### Calculated band gap and electron affinity of films that contain silicon

The table below lists the calculated band gap and electron affinity of 9 films that contain silicon, obtained with SCAN in VASP 6.6.1. The crystal structures used here had previously been relaxed with PBEsol.

\begin{tabular}{lrrrr}
\hline
crystal & crystal structure & film & band gap (eV) & electron affinity (eV) \\
\hline
SrSiN2(010) & P2\_1/c & 10.9 Å & 2.49 & 1.26 \\
Si3N4(0001) & P6\_3/m & 5.8 Å & 2.65 & 3.80 \\
CdSiN2(11-20) & R3m & 9.4 Å & 0.57 & 4.58 \\
Si2GeN4(100) & P2\_1/m & 13.5 Å & 1.42 & 5.70 \\
SiGe(10-10) & wurtzite & 10.2 Å, H-capped & 1.05 & 3.56 \\
Si5Ge(100) & Imm2 & 7.8 Å, H-capped & 1.44 & 3.47 \\
SiGeO4(110) & I4\_1md & 8.6 Å & 3.60 & 5.33 \\
HfSiO4(010) & Cmmm & 13.0 Å & 1.95 & 5.64 \\
Mg2Si(110) & antifluorite & 4.5 Å & 0.75 & 3.12 \\
\hline
\end{tabular}

No clear connection between band gap and electron affinity can be read from these values.